For 9 crystals of space group Cm that contain gold, the table gives volume per atom, density and lattice parameter c. The values come from r2SCAN calculations run in the unnamed code.

```
crystal      volume per atom (Å³)  density (g/cm³)   c (Å)
Cu2AuSn3                     20.1              9.4  8.9757
CdAu2PbTeS3                  27.2              7.2  7.2379
Sc2Nb2AgAu                   19.0              8.4  5.9898
InAu                         21.5             12.0  7.0883
AlInAuAs3                    25.1              6.2  5.6534
ZnAu2SnSe3S                  25.1              7.0  7.2722
TiAu4Pt4                     16.2             18.4  8.5773
ZnGaAuSe3                    23.9              6.6  5.8696
MgAu2SiSe3S                  23.8              6.2  7.0118
```

- As a rule, the entries with a larger volume per atom are those with a lower density.
- The trend does not hold for CdAu2PbTeS3 and MgAu2SiSe3S. Although the volume per atom of CdAu2PbTeS3 is larger (27.2 Å³ versus 23.8 Å³), its density is higher (7.2 g/cm³ versus 6.2 g/cm³).
- Although the atoms of CdAu2PbTeS3 take up more room than those of MgAu2SiSe3S, their average mass is 117.17 u against 89.41 u. Since density is mean atomic mass divided by volume per atom, this difference in mass is what makes CdAu2PbTeS3 the denser crystal.
- The 3 crystals that contain sulfur have a mean volume per atom of 25.4 Å³, the others one of 21.0 Å³.